The table lists the density, formation energy and mean nearest-neighbour distance of 14 crystals of space group Cmme, calculated with PBEsol in Quantum ESPRESSO.

```
crystal    density (g/cm³)  formation energy (eV/atom)  mean nearest-neighbour distance (Å)
InCu3O2                6.3                       −0.39                               1.8998
CuAgO                  7.1                       −0.25                               1.9089
InCuO                  6.4                       −0.46                               1.9881
TlCuO                  8.4                       −0.39                               2.0460
InAuO                  9.3                       −0.27                               2.1203
InAgO                  7.4                       −0.30                               2.1561
YSc2InN4               5.9                       −1.43                               2.2612
HfCoNiSi2              8.9                       −0.81                               2.3455
HfCoPtSi2             11.4                       −0.82                               2.3825
NbWSi4                 7.8                       −0.51                               2.6275
NbReW                 16.2                       −0.05                               2.6993
NbMo                   9.6                       −0.07                               2.7073
TaW                   18.3                       −0.05                               2.7250
NbW                   14.0                       −0.04                               2.7329
```

Crystals with a larger mean nearest-neighbour distance mostly have a higher density as well. Compare YSc2InN4 and CuAgO: the mean nearest-neighbour distance is 2.2612 Å for YSc2InN4 and 1.9089 Å for CuAgO, while the density is 5.9 g/cm³ and 7.1 g/cm³. So the crystal with the larger mean nearest-neighbour distance here has the lower density. NbWSi4 and InAuO also break the tendency: NbWSi4 has the larger mean nearest-neighbour distance (2.6275 Å against 2.1203 Å), yet its density is lower (7.8 g/cm³ against 9.3 g/cm³). Replacing one element with the next of its group changes the mean nearest-neighbour distance without a steady direction: InCuO 1.9881 Å, InAgO 2.1561 Å, InAuO 2.1203 Å.